Table of volume per atom, band gap, density and effective electron mass for crystals that contain calcium

The following 10 crystals that contain calcium were calculated with r2SCAN+D3(BJ)-ATM. The program was the unnamed code. The table shows their volume per atom, band gap, density and effective electron mass.

```
crystal       structure  volume per atom (Å³)  band gap (eV)  density (g/cm³)  electron mass (mₑ)
BaCaScTaO6        F-43m                13.338           3.69            6.216                0.58
Ca2ScTaO6         Fm-3m                12.745           3.75            5.239                0.56
CaMg2ZnCd2S6         Cm                23.982           2.68            3.296                0.25
BaCaHfSnO6          I-4                13.450           4.87            7.045                0.41
SrCaTi2O6          Amm2                11.677           2.49            4.542                0.67
Ca2AsH3O6         P-62m                10.725           1.56            3.279                0.58
CaMg2ZnCd2O6         Cm                13.955           1.77            4.709                0.29
BaCaTi2O6        P4/mmm                12.000           2.26            5.108                0.62
SrCaZr2O6          Cmmm                13.500           3.85            4.996                0.55
SrCaHf2O6          Cmmm                13.270           4.28            7.266                0.53
```

A trend is visible. Crystals with a larger band gap mostly show a higher density. Compare CaMg2ZnCd2S6 and CaMg2ZnCd2O6. The band gap of CaMg2ZnCd2S6 is larger, at 2.68 eV against 1.77 eV. Yet its density is lower: 3.296 g/cm³ against 4.709 g/cm³.